We report calculated density and volume per atom for 16 crystals that contain molybdenum. Calculations used PBE in VASP 6.6.1. Mean atomic mass is determined by the formula and was not computed.

\begin{tabular}{lrrr}
\hline
crystal & mean atomic mass (u) & density (g/cm³) & volume per atom (Å³) \\
\hline
BeTlMo (P4/nmm) & 103.1 & 10.28 & 16.65 \\
Zr3MoGe (P6/mmm) & 88.5 & 5.31 & 27.67 \\
Be3Mo (Fm-3m) & 30.7 & 5.02 & 10.17 \\
MoH3 (P6mm) & 24.7 & 5.38 & 7.63 \\
BaMoO3 (cubic perovskite) & 56.3 & 6.92 & 13.50 \\
W3Mo2 (Fmmm) & 148.7 & 15.44 & 15.99 \\
Ga3Mo3Cl (Pm-3m) & 76.1 & 6.75 & 18.71 \\
MoH3 (Im-3m) & 24.7 & 6.61 & 6.22 \\
Mo2F3 (P1) & 49.8 & 5.51 & 15.01 \\
SrMo3 (Cu3Au type) & 93.9 & 7.92 & 19.68 \\
Mo2C3 (P4/mmm) & 45.6 & 6.24 & 12.14 \\
Mo2Sb (Pn-3m) & 104.6 & 5.54 & 31.36 \\
Cr2MoGe6 (Immm) & 70.6 & 8.08 & 14.52 \\
HfMoTe6 (Pm) & 130.0 & 7.25 & 29.76 \\
CdMo (P4/nmm) & 104.2 & 9.51 & 18.19 \\
CsZn4Mo (P-6m2) & 81.7 & 4.96 & 27.34 \\
\hline
\end{tabular}

In most cases the mean atomic mass is higher where the volume per atom is larger. Zr3MoGe deviates from this trend: its volume per atom (27.67 Å³) exceeds that of W3Mo2 (15.99 Å³), yet its mean atomic mass (88.5 u) is lower than that of W3Mo2 (148.7 u).